## Distance to the site's neighbours and change in volume per atom of point defects in crystals that contain germanium

The following table gives calculated distance to the site's neighbours and change in volume per atom for 13 point defects in crystals that contain germanium. The calculations used PBEsol and were carried out with GPAW 26.7.0.

```
crystal   crystal structure                                              defect  mean distance to neighbours (Å)  change in volume (%)
NaGe5               P-42_1m                                              10% In                            2.920                 4.384
Ge                 P6_3/mmc  6.25% Al, +2.4% biaxial strain in the (0001) plane                            2.488                 0.312
Ge7C                     Cm                                            7.14% Al                            2.490                 0.013
ZnGeP2                I-42d                          Sn-doped, cell of 32 atoms                            2.567                 2.130
Si4GeSn                P3m1                          Mg-doped, cell of 36 atoms                            2.530                -0.609
Si5Ge2C3                 C2                                            6.67% Al                            2.042                 0.358
Ga2GeS                I-42d                          Si-doped, cell of 32 atoms                            2.397                -0.291
SiGe3                  C2/m                                            16.7% Bi                            2.736                 9.959
GeTe                    R3m                          Br-doped, cell of 32 atoms                            3.028                -0.582
SiGe                     Cc                                             16.7% P                            2.380                -0.509
GeSn                   P3m1                                              25% Sc                            2.678                 0.130
Si2Ge5C                P3m1                                              20% In                            2.188                 4.056
Si3Ge5                 P3m1                                            8.33% Ga                            2.422                 0.436
```

Within the table, the change in volume per atom is largest for SiGe3 with 16.7% Bi, at 9.959 %, and smallest for Mg-doped Si4GeSn, at -0.609 %. The values of the distance to the site's neighbours and of the change in volume per atom appear unrelated across these crystals.